**Computed density, formation energy and longitudinal speed of sound of crystals of three elements**

I ran SevenNet-l3i5 calculations in SevenNet 0.13.0 for 12 crystals of three elements, and the table gives the resulting density, formation energy and longitudinal speed of sound.

| crystal | structure | density (g/cm³) | formation energy (eV/atom) | longitudinal speed of sound (km/s) |
|---|---|---|---|---|
| HfTi2N3 | P2_1/m | 8.457 | -1.76 | 7.227 |
| Ni3Sn2Sb | P6/mmm | 8.273 | -0.19 | 4.219 |
| LuYO3 | P2/m | 7.766 | -3.54 | 5.058 |
| LuNbO4 | P2_1 | 7.658 | -3.05 | 6.035 |
| ThCdSe3 | Cmcm | 7.325 | -1.24 | 3.536 |
| CdPbF4 | P4/mmm | 6.918 | -2.32 | 3.873 |
| Nb2VB6 | R-3m | 6.209 | -0.68 | 8.959 |
| Al4NiRu | R-3m | 4.629 | -0.41 | 5.099 |
| CuGeP2 | I-42d | 4.295 | -0.07 | 5.387 |
| AgGeF6 | P-1 | 4.282 | -1.97 | 2.986 |
| Sc3AlN4 | C2/m | 4.163 | -1.70 | 9.429 |
| CsAlS2 | C2/c | 2.840 | -1.36 | 2.670 |

Of the crystals listed, Sc3AlN4 has the highest longitudinal speed of sound, at 9.429 km/s, while CsAlS2 has the lowest, at 2.670 km/s. Within this table, knowing the longitudinal speed of sound of a crystal tells one little about its density. Although the longitudinal speed of sound is almost identical for LuYO3 (5.058 km/s) and Al4NiRu (5.099 km/s), the density differs markedly: 7.766 g/cm³ against 4.629 g/cm³.